The following table collects calculated density, band gap and mean nearest-neighbour distance for 10 crystals of 5 elements. We obtain them with PBEsol in SIESTA. Compared with measurements, band gaps from PBEsol usually come out smaller.

\begin{tabular}{lrrrr}
\hline
crystal & structure & density (g/cm³) & band gap (eV) & mean nearest-neighbour distance (Å) \\
\hline
In2NiCuAgPd3 & Pm & 10.61 & 0.000 & 2.69 \\
Ba4Ge2TeSe4S3 & Pm & 4.89 & 1.196 & 2.56 \\
NaSrLiGeS4 & I-4 & 3.04 & 2.232 & 2.43 \\
Ni2PtRuSi2Ge2 & Pm & 9.24 & 0.000 & 2.37 \\
RbSrLaWO6 & F-43m & 6.28 & 2.433 & 2.19 \\
RbSrLaMoO6 & F-43m & 5.38 & 1.792 & 2.18 \\
ZrHfTi2NbN5 & Imm2 & 8.28 & 0.000 & 2.17 \\
BaSrZrRuO6 & Pmmm & 6.44 & 0.000 & 2.16 \\
Ga3SbAsPN2 & Cm & 5.41 & 0.000 & 2.12 \\
Mg2WMoH4O10 & P1 & 3.85 & 3.944 & 1.55 \\
\hline
\end{tabular}

Although the density of RbSrLaMoO6 (5.38 g/cm³) almost equals that of Ga3SbAsPN2 (5.41 g/cm³), their band gaps differ clearly: 1.792 eV against 0.000 eV. In most cases, a crystal with a higher density shows a smaller band gap.

Compare RbSrLaWO6 with Ba4Ge2TeSe4S3: the density is 6.28 g/cm³ for RbSrLaWO6 and 4.89 g/cm³ for Ba4Ge2TeSe4S3, while the band gap is 2.433 eV and 1.196 eV. So the crystal with the higher density here has the larger band gap. On average, the band gap is 2.042 eV for the 4 crystals that contain oxygen and 0.571 eV for the rest.